We calculated the density, volume per atom and formation energy of 9 crystals that contain sulfur with rev-vdW-DF2, running the calculations in VASP 6.6.1. The table gathers the results. The mean atomic mass was not calculated in the usual sense. You can get it from the formula alone.

```
crystal            density (g/cm³)  mean atomic mass (u)  volume per atom (Å³)  formation energy (eV/atom)
Pt2Sn2Se7S (P3m1)             7.33                101.04                  22.9                     −0.3609
Ta2NbReS8 (P3m1)              6.55                 74.79                  18.9                     −1.0109
Ga2Pb2S5 (P-3m1)              6.03                 79.35                  21.9                     −0.5635
HfSn2Se4S2 (P3m1)             5.94                 88.43                  24.7                     −0.7271
Ge4Se3S (Cmc2_1)              5.08                 69.94                  22.9                     −0.2819
In2SeS (R3m)                  5.02                 85.17                  28.2                     −0.5359
ScGe2SbS5 (P3m1)              4.08                 52.48                  21.4                     −0.8118
ScGaGe2S5 (P3m1)              3.89                 46.69                  19.9                     −0.8848
SCl6 (Im-3m)                  2.30                 34.97                  25.3                     −0.0868
```

Scanning the density column, you will find the largest value for Pt2Sn2Se7S, at 7.33 g/cm³, and the smallest for SCl6, at 2.30 g/cm³. As a rough rule, crystals with a higher mean atomic mass also tend to have a higher density.

HfSn2Se4S2 and Ta2NbReS8 run against this tendency. HfSn2Se4S2 has the higher mean atomic mass of the two (88.43 u and 74.79 u), while its density is lower (5.94 g/cm³ and 6.55 g/cm³). The lower density of HfSn2Se4S2 comes from how much room its atoms need. The volume per atom is 24.7 Å³ for HfSn2Se4S2 against 18.9 Å³ for Ta2NbReS8, and this outweighs the heavier atoms of HfSn2Se4S2.